We calculated the density and volume per atom of 9 crystals of space group P3m1 with PET-OMat-S, using UPET 0.3.1, and list them in the following table. Unlike the calculated columns, the mean atomic mass comes from the formula. Such calculations leave open whether all of these crystals can be made. Several are so far only on paper.

```
crystal    mean atomic mass (u)  density (g/cm³)  volume per atom (Å³)
MgZnCdTe3                 97.48             4.84                  33.4
CaZn2BiAs                 90.95             6.09                  24.8
HfTaNbC3                  81.40            11.56                  11.7
WMoSiC                    79.97            10.52                  12.6
W3MoB8                    61.16            11.01                   9.2
GaIn3N4                   58.78             6.50                  15.0
Mg6Se5S                   47.73             3.02                  26.3
Ga8AsN7                   45.67             5.84                  13.0
Si5C3                     22.06             3.03                  12.1
```

In most cases, the larger the volume per atom, the lower the density. The trend does not hold for CaZn2BiAs and Si5C3, among others: CaZn2BiAs has the larger volume per atom of the two (24.8 Å³ against 12.1 Å³) but a higher density (6.09 g/cm³ against 3.03 g/cm³). Although CaZn2BiAs has the larger volume per atom, its density exceeds that of Si5C3. Its mean atomic mass of 90.95 u, compared with 22.06 u for Si5C3, accounts for this. W3MoB8 sits at the bottom of the volume per atom range with 9.2 Å³, and MgZnCdTe3 at the top with 33.4 Å³.